For this sheet I ran PBEsol calculations in GPAW on 14 crystals that contain iodine. The table gives the resulting band gap, density and effective electron mass.

```
crystal        structure  band gap (eV)  density (g/cm³)  electron mass (mₑ)
CsIF2               R-3m            2.5            4.693                0.95
Rb3Ge3I6BrCl2         Cm            0.5            4.233                0.09
CsGeI2Br            Pmm2            0.5            4.658                0.20
NaAsPI              P4mm            0.7            3.664                0.27
CsAuI2Cl          I4/mmm            0.4            5.596                0.15
Rb2CdI2Cl2        I4/mmm            2.3            4.098                0.42
Ba4ICl3F4           I4mm            4.6            4.887                0.53
Ba2PI               R-3m            1.1            4.595                0.43
Cs2SnPbI6           P4/m            0.7            4.854                0.13
Rb5PI2            P4/mmm            0.5            2.434                0.28
K2TeI3Cl3            R3m            1.8            3.456                0.42
Cs2IBr              Pmmm            3.7            4.639                0.30
CsBaI2Cl            Pmmm            3.5            3.807                0.44
CsRbSnIBr5          Imm2            0.8            4.439                0.29
```

The effective electron mass is largest for CsIF2, with 0.95 mₑ, and smallest for Rb3Ge3I6BrCl2, with 0.09 mₑ. Crystals with a larger band gap mostly have a larger effective electron mass as well. The tendency does not hold for Cs2IBr and Ba2PI: although the band gap of Cs2IBr (3.7 eV) is larger than that of Ba2PI (1.1 eV), the effective electron mass of Cs2IBr (0.30 mₑ) is smaller than that of Ba2PI (0.43 mₑ). The same happens for Cs2SnPbI6 and Rb5PI2. Of the two, Cs2SnPbI6 has the larger band gap (0.7 eV, compared with 0.5 eV for Rb5PI2), and still its effective electron mass, 0.13 mₑ, is smaller than the 0.28 mₑ I get for Rb5PI2.